This table contains calculated defect formation energy and maximum shift of a host atom for 8 point defects in crystals that contain germanium. Method: SevenNet-l3i5. Code: SevenNet.

| crystal | crystal structure | defect | defect formation energy (eV) | max. shift of a host atom (Å) |
|---|---|---|---|---|
| Si2Ge3Sn | P3m1 | Si-on-Sn antisite (site 1 of 2), cell of 36 atoms | -0.1 | 0.25 |
| SiGe7 | Amm2 | Ge-on-Si antisite, cell of 32 atoms | 0.0 | 0.06 |
| BeCu2GeTe4 | I-4 | Ge interstitial, cell of 41 atoms | 1.3 | 1.97 |
| Ge3N4 | I-43d | Li interstitial, cell of 29 atoms | 1.6 | 0.22 |
| Si4Ge7Sn3 | I-4m2 | Sn vacancy (site 2 of 2), cell of 27 atoms | 1.8 | 0.42 |
| Mg4SiGeO8 | P3m1 | Si interstitial, cell of 29 atoms | 3.0 | 0.50 |
| Si2Ge3SnN8 | C2 | Sn interstitial, cell of 29 atoms | 6.2 | 1.39 |
| Ge3SnO8 | Immm | Ge vacancy (site 2 of 2), cell of 35 atoms | 11.2 | 0.23 |

The maximum shift of a host atom is largest for the Ge interstitial in BeCu2GeTe4 and smallest for the Ge-on-Si antisite in SiGe7, at 1.97 Å and 0.06 Å respectively. The data show no systematic dependence of defect formation energy on maximum shift of a host atom. Energies are for neutral defects. Atoms removed or added are exchanged with the pure elements.